Computed volume per atom, formation energy and band gap across crystals of 5 elements

Below are 12 crystals of 5 elements. For each, the table gives volume per atom, formation energy and band gap, calculated with PBEsol in VASP.

| crystal | volume per atom (Å³) | formation energy (eV/atom) | band gap (eV) |
|---|---|---|---|
| BaSrHf2Au4Bi4 (R3m) | 28.100 | -0.380 | 0.0 |
| BaSrZrHfO6 (Cm) | 14.019 | -3.458 | 3.6 |
| SrCa3Hf2Sn2O12 (P-4) | 12.824 | -2.903 | 4.2 |
| GaInCd4Ag2Se8 (Amm2) | 26.994 | -0.470 | 0.2 |
| Mg2ZnCd3Se2S4 (P3m1) | 24.264 | -0.857 | 1.5 |
| Zr2HfTiNb2N6 (Amm2) | 10.927 | -1.700 | 0.0 |
| YScSi3N4O3 (Cmm2) | 11.267 | -2.144 | 2.5 |
| MnFe3CoNiPt2 (Pmm2) | 12.386 | -0.063 | 0.0 |
| La2Y2ScAl3O12 (P-4) | 10.941 | -3.450 | 3.5 |
| Mg2ZnSi2GeP6 (Cm) | 20.762 | -0.169 | 0.0 |
| NaLaHfSnO6 (I-4) | 12.970 | -2.792 | 4.0 |
| Cd3Hg3TeSe2S3 (P31m) | 27.763 | -0.332 | 0.0 |

At the top of the range is MnFe3CoNiPt2, with the highest formation energy: -0.063 eV/atom. At the bottom is BaSrZrHfO6, with -3.458 eV/atom. Formation energy and band gap tend to move in opposite directions. Where the formation energy is higher, the band gap is mostly smaller.

Not every crystal fits. SrCa3Hf2Sn2O12 has a higher formation energy than BaSrZrHfO6 (-2.903 eV/atom against -3.458 eV/atom), but a larger band gap (4.2 eV against 3.6 eV). Another case goes against the trend. Compare GaInCd4Ag2Se8 with Zr2HfTiNb2N6. For formation energy, GaInCd4Ag2Se8 leads with -0.470 eV/atom, while Zr2HfTiNb2N6 has -1.700 eV/atom. For band gap, the order does not follow: GaInCd4Ag2Se8 has 0.2 eV, Zr2HfTiNb2N6 has 0.0 eV, so the value for GaInCd4Ag2Se8 is larger. The 5 crystals that contain oxygen have a mean formation energy of -2.949 eV/atom. The others average -0.567 eV/atom.